Calculations with PBEsol, carried out in VASP, provided the elastic constant C33, Young's modulus, minimum direct gap and mean nearest-neighbour distance of the 16 crystals of four elements given in the table.

| crystal | C33 (GPa) | Young's modulus (GPa) | minimum direct gap (eV) | mean nearest-neighbour distance (Å) |
|---|---|---|---|---|
| SiBPN4 (R3) | 358.1 | 231 | 4.53 | 1.498 |
| BaZrP2O8 (P-3m1) | 82.4 | 103 | 4.03 | 1.695 |
| TaNbV2O10 (P4) | 138.4 | 119 | 1.75 | 1.738 |
| AlSiCN (P3m1) | 429.1 | 349 | 4.10 | 1.850 |
| MgGa2GeN4 (I-4) | 253.4 | 240 | 1.96 | 1.919 |
| Al2AgAuO4 (P-6m2) | 502.7 | 182 | 1.80 | 1.964 |
| Al4SeCN2 (I-42m) | 184.4 | 212 | 0.37 | 1.998 |
| MgZnCd2O4 (R3m) | 210.3 | 73 | 0.25 | 2.022 |
| GaAu2BiO4 (P-3m1) | 385.9 | 78 | 1.00 | 2.074 |
| Y2AlInN4 (P3m1) | 156.5 | 105 | 1.14 | 2.084 |
| K3Ta2NbO9 (P4/mmm) | 442.6 | 312 | 2.21 | 2.158 |
| Sr2ZrHfO6 (P4/m) | 375.2 | 248 | 3.56 | 2.176 |
| Al4GaAs2P3 (R3m) | 155.9 | 112 | 1.62 | 2.389 |
| Al3Ga2Sb4As (R3m) | 110.6 | 79 | 0.24 | 2.595 |
| Mg2BeCd2Te5 (R3m) | 75.1 | 38 | 1.41 | 2.683 |
| CsTlICl (P4mm) | 18.0 | 11 | 2.46 | 3.182 |

The elastic constants C33 and Young's moduli in the table are broadly correlated: crystals with a higher elastic constant C33 mostly show a higher Young's modulus. Counter to this tendency, the Young's modulus of GaAu2BiO4 (78 GPa) is lower than that of TaNbV2O10 (119 GPa), even though the elastic constant C33 of GaAu2BiO4 is higher (385.9 GPa vs 138.4 GPa). With 502.7 GPa, Al2AgAuO4 has the highest elastic constant C33 of all crystals in the table, whereas the elastic constant C33 of CsTlICl is lowest, at 18.0 GPa.